# Computed minimum direct gaps of crystals that contain sulfur

We calculated the minimum direct gaps of 11 crystals that contain sulfur. The method was HSE06@PBE, and the program was GPAW 26.7.0. The results are in the table. The geometries came from an earlier relaxation with PBE. We did not calculate the mean atomic mass. We read it off the chemical formula.

| crystal | minimum direct gap (eV) | mean atomic mass (u) |
|---|---|---|
| GeS2 (I-42d) | 3.6 | 46 |
| Zn3TeSeS (P3m1) | 1.1 | 72 |
| Mg3Cd3SeS5 (P3m1) | 2.5 | 54 |
| BiSI (Pnma) | 2.6 | 123 |
| MgZn2SeS2 (I-4m2) | 2.9 | 50 |
| ZnCdHgS3 (P3m1) | 1.4 | 79 |
| Zn4Cd4SeS7 (P3m1) | 2.1 | 63 |
| Li6S2ICl (P4/mmm) | 4.7 | 27 |
| Zn2Be2SeS3 (P3m1) | 3.1 | 40 |
| Ge6Te3Se2S (C2) | 0.6 | 84 |
| MgZn3S4 (Pmm2) | 3.4 | 44 |

Li6S2ICl had the largest minimum direct gap in the table, 4.7 eV. Ge6Te3Se2S had the smallest, 0.6 eV. We saw a tendency in the table. Where the minimum direct gap was larger, the mean atomic mass was mostly lower. BiSI went against this. Its minimum direct gap was larger than that of Zn3TeSeS (2.6 eV against 1.1 eV). Yet its mean atomic mass was higher: 123 u against 72 u. The 6 crystals that contain selenium had a mean minimum direct gap of 2.0 eV. The others averaged 3.1 eV.